Below are 11 crystals that contain indium. For each, the longitudinal speed of sound and volume per atom were calculated with MACE-MPA-0, using MACE 0.3.16.

```
crystal             longitudinal speed of sound (km/s)  volume per atom (Å³)
In4CoAu (R-3m)                                    3.47                22.114
GaInBiAs (Cm)                                     3.16                31.336
AlIn3Sb3As (R3m)                                  3.72                32.759
AlInO3 (R3c)                                      6.95                10.553
Al3In3WO12 (R3)                                   5.56                11.308
Li3In (Fm-3m)                                     3.85                18.780
Li2ScInS4 (P222_1)                                4.53                23.503
Ga3In3As4P2 (C222)                                4.44                25.694
In8AsP7 (R3)                                      4.20                24.809
AlInAg2Se4 (Aem2)                                 3.38                27.378
ZrInNi2 (P6_3/mmc)                                5.09                16.302
```

The volume per atom and the longitudinal speed of sound tend to move in opposite directions. Where the volume per atom is larger, the longitudinal speed of sound is mostly lower. Compare Ga3In3As4P2 and In4CoAu. The volume per atom of Ga3In3As4P2 is larger, at 25.694 Å³ against 22.114 Å³. Yet its longitudinal speed of sound is higher: 4.44 km/s against 3.47 km/s. The longitudinal speed of sound spans a range from 3.16 km/s for GaInBiAs to 6.95 km/s for AlInO3.

Whether all of these crystals can be made is not shown by such calculations. Some of them are purely theoretical.